## Calculated densities of states near the Fermi level of crystals of space group I4mm

Using VASP at the PBEsol level, we obtain the densities of states near the Fermi level for 12 crystals of space group I4mm. The table below summarizes them. Before these calculations, we relax the crystal structures with PBE. The formula of each crystal fixes its mean atomic mass, so this column is not a computed result.

| crystal | mean atomic mass (u) | DOS within 0.2 eV of the Fermi level (states/eV per atom) |
|---|---|---|
| NbWO5 | 51 | 0.28 |
| AlNiCu | 50 | 0.46 |
| MoSiGe | 66 | 0.14 |
| LaIrSi3 | 83 | 0.33 |
| MnFeNi | 56 | 1.44 |
| LaAl3Au | 83 | 0.26 |
| Ta2W2Mo | 165 | 0.51 |
| K2OsBrCl5 | 58 | 0.61 |
| VMoO5 | 32 | 0.30 |
| FeCoPd | 74 | 0.85 |
| SrCo2SeC | 59 | 0.74 |
| ZrTiNbN3 | 46 | 0.44 |

The density of states near the Fermi level spans a range from 0.14 states/eV per atom for MoSiGe to 1.44 states/eV per atom for MnFeNi. Across the table, the density of states near the Fermi level and the mean atomic mass vary without a recognizable pattern.

Calculations of this kind do not show whether all of these crystals can be made. Some of them exist only on paper.